# Gap between filled and empty levels and outward shift of the neighbours of point defects in crystals that contain silicon

I calculated the gap between filled and empty levels and outward shift of the neighbours of 9 point defects in crystals that contain silicon with PBEsol in GPAW 26.7.0, and the table below lists the results.

```json
[
  {"crystal": "Si9Ge", "crystal structure": "R3m", "defect": "Si vacancy (site 7 of 9), cell of 39 atoms", "gap between filled and empty levels (eV)": 0.000, "mean outward shift of neighbours (Å)": -0.57},
  {"crystal": "Ru4Si3Ge", "crystal structure": "R3", "defect": "Ge vacancy, cell of 31 atoms", "gap between filled and empty levels (eV)": 0.000, "mean outward shift of neighbours (Å)": -0.06},
  {"crystal": "Si3Ge", "crystal structure": "Pmn2_1", "defect": "Ge vacancy, cell of 31 atoms", "gap between filled and empty levels (eV)": 0.000, "mean outward shift of neighbours (Å)": -0.37},
  {"crystal": "Si5GeC6", "crystal structure": "P3m1", "defect": "C vacancy (site 4 of 6), cell of 47 atoms", "gap between filled and empty levels (eV)": 0.040, "mean outward shift of neighbours (Å)": 0.00},
  {"crystal": "SiGe", "crystal structure": "Pm", "defect": "Ge-on-Si antisite (site 4 of 4), cell of 32 atoms", "gap between filled and empty levels (eV)": 0.242, "mean outward shift of neighbours (Å)": 0.04},
  {"crystal": "Si5Ge3", "crystal structure": "Pmm2", "defect": "Si-on-Ge antisite (site 2 of 3), cell of 32 atoms", "gap between filled and empty levels (eV)": 0.334, "mean outward shift of neighbours (Å)": -0.04},
  {"crystal": "Si3Ge7", "crystal structure": "R3m", "defect": "Ge-on-Si antisite (site 3 of 3), cell of 30 atoms", "gap between filled and empty levels (eV)": 0.341, "mean outward shift of neighbours (Å)": 0.04},
  {"crystal": "Si5Ge", "crystal structure": "I-4m2", "defect": "Si-on-Ge antisite, cell of 30 atoms", "gap between filled and empty levels (eV)": 0.465, "mean outward shift of neighbours (Å)": -0.04},
  {"crystal": "TiSiC2", "crystal structure": "P6_3mc", "defect": "Si vacancy, cell of 31 atoms", "gap between filled and empty levels (eV)": 0.619, "mean outward shift of neighbours (Å)": 0.62}
]
```

As a rule, a larger gap between filled and empty levels goes with a larger outward shift of the neighbours in this table. The Si-on-Ge antisite in Si5Ge does not fit this: its gap between filled and empty levels is larger than that of the Ge-on-Si antisite in SiGe (0.465 eV against 0.242 eV), yet its outward shift of the neighbours is smaller (-0.04 Å against 0.04 Å).